PBE calculations in VASP 6.6.1 give the formation energy, volume per atom and net spin moment per atom shown below for 19 crystals that contain cobalt.

| crystal | structure | formation energy (eV/atom) | volume per atom (Å³) | net moment per atom (μB) |
|---|---|---|---|---|
| Y2CoO4 | I4/mmm | -2.57 | 11.9 | 0.21 |
| NaZr2CoCl11 | C2/m | -1.48 | 26.3 | 0.20 |
| HfCoB | Pmma | -0.67 | 11.8 | 0.00 |
| V4CoGeB2 | I4/mcm | -0.50 | 11.1 | 0.10 |
| Al18Co5Ni2Ru | Cm | -0.47 | 14.1 | 0.00 |
| Y5Co4Rh11C4 | P4/mmm | -0.40 | 14.2 | 0.00 |
| YCo4Ge6 | I-42m | -0.39 | 15.5 | 0.00 |
| Mg3CdCo2Te6 | Pm | -0.37 | 31.8 | 0.44 |
| Y2Co12Ge7 | P-6 | -0.33 | 13.5 | 0.15 |
| Zn2Co12Sb3P4 | P-6 | -0.24 | 13.0 | 0.07 |
| ZrCo3B3C | P6_3/m | -0.18 | 9.0 | 0.00 |
| MnFeCo2Ni2Pt2 | P4/mmm | -0.12 | 12.6 | 1.38 |
| CoPd2Sb | P-3m1 | -0.11 | 16.8 | 0.00 |
| V2Co3Rh | P6_3/mmc | -0.05 | 12.3 | 0.00 |
| Co2PtRh | Cmmm | -0.01 | 13.1 | 1.20 |
| MnFe4Co2Ni3 | P4mm | 0.00 | 11.1 | 1.46 |
| CoNiCu2 | P4mm | 0.05 | 11.4 | 0.53 |
| MgCoCu2 | P-42m | 0.12 | 13.2 | 0.00 |
| Sr3AlCo8 | P6_3/mmc | 0.22 | 16.7 | 0.86 |

In this set, the volume per atom does not follow the net spin moment per atom in any clear way. The volume per atom spans from 9.0 Å³ for ZrCo3B3C to 31.8 Å³ for Mg3CdCo2Te6.